# Work function, mean nearest-neighbour distance and surface energy across a set of films that contain strontium

These 12 films that contain strontium are listed with their work function, mean nearest-neighbour distance and surface energy, which we calculated with PBE in GPAW.

```
crystal	crystal structure	film	work function (eV)	mean nearest-neighbour distance (Å)	surface energy (J/m²)
BaSrBi(010)	Imm2	8.0 Å	2.728	3.53	0.44
SrGa2In2(010)	Imm2	4.9 Å	3.817	2.87	0.51
Sr2Ge(110)	Pnma	6.6 Å	2.768	3.07	0.56
SrSi(001)	Cmcm	12.2 Å	2.851	2.83	0.58
SrNi2As2(101)	I4/mmm	11.6 Å	4.382	2.49	0.69
SrPd2As2(100)	P4/nmm	6.7 Å	4.003	2.66	0.74
SrCoAgAs2(100)	P4/nmm	6.5 Å	3.781	2.58	0.82
SrSc2HfGe2(100)	I4mm	8.5 Å	2.604	2.82	0.83
SrAg4As2(10-11)	R-3m	7.9 Å	3.764	2.70	0.84
SrCo2As2(101)	I4/mmm	11.3 Å	4.214	2.46	0.90
SrNi2Ge2(100)	I4/mmm	4.2 Å	3.638	2.46	0.95
Sr2LaTaAs4(100)	C2/m	7.1 Å	2.025	2.80	1.08
```

Compare SrNi2As2(101) and SrNi2Ge2(100): the mean nearest-neighbour distance is almost equal (2.49 Å against 2.46 Å), the surface energy is not (0.69 J/m² against 0.95 J/m²). On the whole, the crystals with a larger mean nearest-neighbour distance are the ones with a lower surface energy. Compare Sr2LaTaAs4(100) and SrNi2As2(101). The mean nearest-neighbour distance of Sr2LaTaAs4(100) is larger (2.80 Å against 2.49 Å), but its surface energy is higher (1.08 J/m² against 0.69 J/m²).